Results for crystals of space group R3m: minimum direct gaps

Here we have 7 crystals of space group R3m. Their minimum direct gaps were computed with PBE+D3, using CP2K. The geometries come from an earlier relaxation with PBE. The mean atomic mass column is not a result of the calculations but follows from the formula.

```
crystal	mean atomic mass (u)	minimum direct gap (eV)
Cd5Te4S	110	0.27
Zn5Cd2Te6S	96	0.22
ZnCdTeSe	96	0.60
GaAlAs2	62	0.63
Ga2AsP	61	0.68
Mg3Zn4Se5S2	57	1.39
Al3Ga2As2P3	46	1.19
```

At one end of the minimum direct gap range we find Mg3Zn4Se5S2 with 1.39 eV, and at the other end Zn5Cd2Te6S with 0.22 eV. As a rule, crystals with a larger minimum direct gap here have a lower mean atomic mass, though not every pair follows it. The tendency does not hold for Cd5Te4S compared with Zn5Cd2Te6S. Although the minimum direct gap of Cd5Te4S is larger, at 0.27 eV against 0.22 eV, its mean atomic mass of 110 u is higher than the 96 u of Zn5Cd2Te6S. A mean minimum direct gap of 0.36 eV holds for the 3 crystals that contain tellurium, while the rest average 0.97 eV.